Minimum direct gap, ionisation energy and electron affinity for a set of single layers

For 6 single layers, minimum direct gap, ionisation energy and electron affinity were calculated with r2SCAN+rVV10 using VASP 6.6.1. The results are given below. All structures were first relaxed with HSE06+D3 and then used as input.

| crystal | minimum direct gap (eV) | ionisation energy (eV) | electron affinity (eV) |
|---|---|---|---|
| Al2Si4O11 | 5.073 | 7.27 | 2.202 |
| As2Te2S | 1.163 | 4.99 | 3.877 |
| MgPSe3 | 2.503 | 6.24 | 3.734 |
| ScSiTe3 | 1.283 | 5.62 | 4.729 |
| YSiTe3 | 1.431 | 5.95 | 4.669 |
| AlIn2Se3 | 2.523 | 6.22 | 3.817 |

The largest minimum direct gap in the table belongs to Al2Si4O11 (5.073 eV), the smallest to As2Te2S (1.163 eV). Minimum direct gap and ionisation energy tend to move together here. Crystals with a larger minimum direct gap mostly show a higher ionisation energy. Compared with MgPSe3, AlIn2Se3 has a larger minimum direct gap (2.523 eV against 2.503 eV) but a lower ionisation energy (6.22 eV against 6.24 eV), contrary to the tendency. Averaged over the 3 entries that contain tellurium, the minimum direct gap is 1.292 eV, compared with 3.366 eV for the rest.